### Computed band gap, ionisation energy and electron affinity of films with (001) faces

For 13 films with (001) faces we compute the band gap, ionisation energy and electron affinity with HSE06@PBE in GPAW 26.7.0. The table gives the values. Before these calculations, we relax the crystal structures with PBEsol.

```
crystal	crystal structure	film	band gap (eV)	ionisation energy (eV)	electron affinity (eV)
NaF(001)	rock salt	11.6 Å	7.76	8.6	0.874
ZrSiO4(001)	–	13 Å, O at the surface	6.28	8.7	2.449
ZrO2(001)	P2_1/c	5.2 Å	5.90	8.3	2.426
HfO2(001)	P4_2/mnm	9.6 Å	5.56	7.3	1.703
Ba2ZnO3(001)	C2/c	18.7 Å	3.95	5.4	1.403
BaO(001)	rock salt	16.8 Å	3.35	4.3	0.907
Na3PS3O(001)	–	14 Å, O at the surface	3.35	5.6	2.254
ZrSO(001)	P2_13	11.4 Å	3.21	5.4	2.211
Pb2P2S7(001)	C2	7.3 Å	2.98	6.4	3.458
PbI2(001)	rutile	9.5 Å	2.76	6.3	3.577
Si(001)	diamond	21.7 Å, H-capped	1.39	5.1	3.713
InS(001)	Pnnm	5.9 Å	1.38	6.0	4.590
YN(001)	rock salt	9.7 Å	1.36	3.9	2.536
```

The electron affinity and the band gap tend to run in opposite directions: where the electron affinity is larger, the band gap is usually smaller. ZrSiO4(001) departs from this tendency. Its electron affinity is larger than that of BaO(001) (2.449 eV against 0.907 eV), but its band gap is larger (6.28 eV against 3.35 eV). The largest value of the band gap belongs to NaF(001) (7.76 eV) and the smallest to YN(001) (1.36 eV).